## Calculated volume per atom, density of states near the Fermi level and formation energy for crystals of the CsCl type

Below you'll find the volume per atom, density of states near the Fermi level and formation energy of 12 crystals of the CsCl type. Everything was calculated in VASP at the SCAN level. The mean atomic mass follows directly from the chemical formula, so no calculation was needed for it.

| crystal | mean atomic mass (u) | volume per atom (Å³) | DOS within 0.2 eV of the Fermi level (states/eV per atom) | formation energy (eV/atom) |
|---|---|---|---|---|
| AlPd | 67 | 13.938 | 0.30 | -1.0451 |
| SnSb | 120 | 26.861 | 0.56 | 0.2134 |
| TiAl | 37 | 15.873 | 0.97 | -0.3110 |
| InBi | 162 | 28.738 | 0.56 | 0.1107 |
| WMo | 140 | 15.572 | 0.46 | -0.0177 |
| TaNb | 137 | 17.673 | 1.37 | 0.0000 |
| RuSi | 65 | 12.159 | 0.11 | -0.7271 |
| AlPt | 111 | 13.930 | 0.32 | -1.1916 |
| AlCo | 43 | 11.122 | 0.35 | -0.6848 |
| AuIr | 195 | 15.299 | 1.42 | 0.7131 |
| TiNb | 70 | 17.296 | 1.96 | 0.0742 |
| CaPd | 73 | 21.366 | 0.34 | -0.6891 |

In most cases, a crystal with a higher density of states near the Fermi level also has a higher formation energy. TaNb and SnSb don't follow the trend. The density of states near the Fermi level of TaNb is 1.37 states/eV per atom, that of SnSb 0.56 states/eV per atom, yet TaNb has the lower formation energy: 0.0000 eV/atom against 0.2134 eV/atom. Take the 4 crystals that contain aluminium: mean formation energy -0.8081 eV/atom. The others: mean formation energy -0.0403 eV/atom.